**The minimum optical phonon frequency, Young's modulus and density of crystals of space group C2**

Each row of the table is one of 10 crystals of space group C2, with its minimum optical phonon frequency, Young's modulus and density as obtained from PET-OMat-S+D3(BJ) calculations in UPET.

```
crystal,min. optical phonon at Γ (cm⁻¹),Young's modulus (GPa),density (g/cm³)
TaNbN2,165.36,564.25,11.60
TaNbP2,115.08,300.43,8.97
TaNbSb2,62.73,171.03,10.33
TiWBi2O8,76.61,152.88,8.31
TaNbBi2,36.04,111.24,12.78
Ga2In3P5,79.42,95.02,4.57
Hf3Si3P8,36.44,94.70,5.34
Zn6TeS5,67.76,81.38,4.54
Hg5Te3Se2,20.26,35.73,7.81
LiIn5Te8,20.09,34.33,5.57
```

The two ends of the Young's modulus column are TaNbN2, whose value of 564.25 GPa is the highest, and LiIn5Te8, whose value of 34.33 GPa is the lowest. The Young's modulus mostly follows the minimum optical phonon frequency, so that a higher minimum optical phonon frequency tends to come with a higher Young's modulus. This does not hold for Ga2In3P5 and TaNbSb2. Although Ga2In3P5 has the higher minimum optical phonon frequency of the two (79.42 cm⁻¹ against 62.73 cm⁻¹), its Young's modulus is lower, at 95.02 GPa against 171.03 GPa. The 4 crystals that contain niobium have a mean Young's modulus of 286.74 GPa, against 82.34 GPa for the rest.